**Elastic constant C44, Debye temperature and elastic constant C33 across crystals of space group I4/mmm**

Below are 15 crystals of space group I4/mmm with their elastic constant C44, Debye temperature and elastic constant C33, all computed at the MACE-MPA-0 level using MACE.

```
crystal    C44 (GPa)  elastic Debye temperature (K)  C33 (GPa)
Rb5Sr2As3          8                          163.0       26.8
SrMnSn2           18                          180.2       37.6
LiAl3             24                          451.0       94.5
SrGa2Pd2          26                          213.1       80.6
SrMnSi2           33                          332.6      106.8
HfV2Co2           46                          271.6      189.2
Hf2Ti2VN5         89                          547.9      383.6
Ti2GaCu           90                          366.7      145.8
Cu2Ir             99                          279.6      190.1
Zr3Hf2N5         102                          524.0      491.9
Fe2NiPt          106                          365.5      274.7
YAlIn2N4         114                          536.0      331.4
FeNi2Pd          116                          420.1      268.6
Al2CoNi2         118                          498.2      212.8
Co2Cu            118                          446.9      227.4
```

- In this set, the Debye temperature is highest for Hf2Ti2VN5 (547.9 K) and lowest for Rb5Sr2As3 (163.0 K).
- As the Debye temperature rises, the elastic constant C33 mostly rises too, though not in every case.
- Despite a Debye temperature of 451.0 K, higher than the 279.6 K of Cu2Ir, LiAl3 has an elastic constant C33 of 94.5 GPa, which is lower than the 190.1 GPa of Cu2Ir.